# The defect formation energy and maximum atomic spin moment of selected hydrogen interstitials, as calculated

For 10 hydrogen interstitials, we report the defect formation energy and maximum atomic spin moment as obtained from calculations with PBE, run in SIESTA.

```
crystal	crystal structure	defect	defect formation energy (eV)	max. spin moment of an atom (μB)
Al2O3	R-3c	H interstitial, cell of 41 atoms	3.37	0.43
ZrHfSi2O8	I-4m2	H interstitial, cell of 37 atoms	2.89	0.41
WO3	P4/nmm	H interstitial, cell of 33 atoms	2.28	0.87
TaNbO5	Pm	H interstitial, cell of 29 atoms	2.24	0.89
InHF2	P4/mmm	H interstitial, cell of 33 atoms	2.14	0.91
Li2VAlO4	P2/m	H interstitial, cell of 33 atoms	1.52	2.08
Cs3Sb2Br9	P-3m1	H interstitial, cell of 29 atoms	1.31	0.61
FeNi3	Cu3Au type	H interstitial, cell of 33 atoms	-0.02	3.02
ScCo2	cubic Laves	H interstitial, cell of 25 atoms	-0.03	1.16
VO2	P4_2/mnm	H interstitial, cell of 25 atoms	-0.47	1.19
```

Among the crystals listed, the largest maximum atomic spin moment belongs to the H interstitial in FeNi3 (3.02 μB) and the smallest maximum atomic spin moment to the H interstitial in ZrHfSi2O8 (0.41 μB). As a rule, though not without exceptions, the crystals whose defect formation energy is higher are those whose maximum atomic spin moment is smaller. One departure from this trend is the H interstitial in TaNbO5: its defect formation energy of 2.24 eV is higher than that of the H interstitial in Cs3Sb2Br9 (1.31 eV), yet its maximum atomic spin moment, 0.89 μB, is larger than the 0.61 μB of the H interstitial in Cs3Sb2Br9. In addition, the data set shows the H interstitial in Li2VAlO4 with a higher defect formation energy than the H interstitial in ScCo2 (1.52 eV and −0.03 eV, respectively), and the H interstitial in Li2VAlO4 still ends up with a larger maximum atomic spin moment, 2.08 μB as opposed to 1.16 μB. The defects considered here are neutral, with energies given for atoms exchanged with the pure elements.